# Effective electron mass and band gap of crystals of space group Cmmm

For each of 6 crystals of space group Cmmm, effective electron mass and band gap are given. These were obtained with PBE, run in PySCF. Relaxation of the structures was done earlier, with PBEsol, a different method.

| crystal | electron mass (mₑ) | band gap (eV) |
|---|---|---|
| SiGeSn2O8 | 0.215 | 1.28 |
| CaCdF4 | 0.565 | 4.55 |
| Cs2Pb2BrCl5 | 0.265 | 1.85 |
| TaSbO4 | 0.438 | 1.01 |
| TiSiO4 | 0.825 | 1.03 |
| ZrGeO4 | 0.363 | 1.31 |

Knowing the band gap of a crystal here says little about its effective electron mass. The band gap of TaSbO4 (1.01 eV) is close to that of TiSiO4 (1.03 eV). Their effective electron mass, however, is 0.438 mₑ and 0.825 mₑ respectively. The largest band gap is found for CaCdF4 (4.55 eV), the smallest for TaSbO4 (1.01 eV). PBE usually gives band gaps smaller than those measured.